Computed band gap and surface energy of films that contain aluminium

We compute the band gap and surface energy of 7 films that contain aluminium with r2SCAN, using GPAW, and collect the results in the table.

| crystal | crystal structure | film | band gap (eV) | surface energy (J/m²) |
|---|---|---|---|---|
| Al2Cu(111) | antifluorite | 16.5 Å | 0.000 | 1.4 |
| SrAlGe(11-20) | P-6m2 | 6.4 Å | 0.000 | 0.9 |
| Al4SbAs3(010) | Cm | 4.1 Å | 2.156 | 0.6 |
| NbAlRu2(110) | P4/mmm | 4.4 Å | 0.000 | 2.4 |
| MnAl12(001) | Im-3 | 11.1 Å | 0.000 | 1.3 |
| Al3Ga2Sb5(100) | Imm2 | 6.5 Å | 0.292 | 0.7 |
| MgAlB4(100) | Immm | 4.6 Å | 0.000 | 2.7 |

Crystals with a higher surface energy mostly have a smaller band gap. MgAlB4(100) shows the highest surface energy in the table (2.7 J/m²), while Al4SbAs3(010) shows the lowest (0.6 J/m²).